**Point defects in crystals that contain germanium: maximum shift of a host atom, outward shift of the neighbours and maximum atomic spin moment**

We calculated the maximum shift of a host atom, outward shift of the neighbours and maximum atomic spin moment of 6 point defects in crystals that contain germanium with PBE, using GPAW. The results are collected in the table.

| crystal | crystal structure | defect | max. shift of a host atom (Å) | mean outward shift of neighbours (Å) | max. spin moment of an atom (μB) |
|---|---|---|---|---|---|
| GeI2 | – | I-on-Ge antisite, sheet, cell of 36 atoms | 0.35 | 0.34 | 0.68 |
| Si3Ge3N8 | R3 | N vacancy (next to 2 Ge and 1 Si), cell of 27 atoms | 0.28 | -0.10 | 0.12 |
| Ge3N4 | I-43d | N vacancy, cell of 27 atoms | 0.14 | -0.09 | 0.07 |
| Mg2SiGeN4 | Pc | N vacancy (site 3 of 4), cell of 31 atoms | 0.13 | -0.03 | 0.14 |
| WMo2Ge6 | C222 | Mo-on-Ge antisite (next to 5 Ge, 2 Mo and 3 W), cell of 36 atoms | 0.08 | -0.03 | 0.00 |
| LaMn2Ge2 | I4/mmm | La vacancy, cell of 24 atoms | 0.05 | -0.01 | 2.25 |

The I-on-Ge antisite in GeI2 came out with the largest maximum shift of a host atom, 0.35 Å, while the La vacancy in LaMn2Ge2 had the smallest maximum shift of a host atom, 0.05 Å. We found no clear connection between the outward shift of the neighbours and the maximum shift of a host atom of these crystals.